### Calculated lattice parameter c and mean nearest-neighbour distance of crystals of space group Aem2

The table below lists the calculated lattice parameter c and mean nearest-neighbour distance of 14 crystals of space group Aem2, obtained with r2SCAN in GPAW 26.7.0.

| crystal | c (Å) | mean nearest-neighbour distance (Å) |
|---|---|---|
| Cu2ZnSnS4 | 10.7871 | 2.300 |
| GaCuSiSe4 | 10.3831 | 2.318 |
| GaCuHg2S4 | 11.0143 | 2.363 |
| In2CdS4 | 11.2040 | 2.464 |
| CdGeAs2 | 11.5452 | 2.467 |
| CdCu2SnTeSe3 | 11.6922 | 2.497 |
| GaInAs2 | 11.7308 | 2.503 |
| ZnIn2Se4 | 11.5952 | 2.522 |
| ZnCu2GeTe4 | 11.9778 | 2.575 |
| Mo2Si3Ge | 7.9154 | 2.593 |
| W2Si3Ge | 7.9028 | 2.598 |
| Al2CuAgTe4 | 12.3377 | 2.603 |
| ZnCu2PbTe4 | 12.3609 | 2.622 |
| GaIn | 8.0389 | 2.680 |

Within this table, the lattice parameter c and the mean nearest-neighbour distance show no clear relation to each other. At one end of the range sits GaIn, with a mean nearest-neighbour distance of 2.680 Å. At the other end is Cu2ZnSnS4, with 2.300 Å.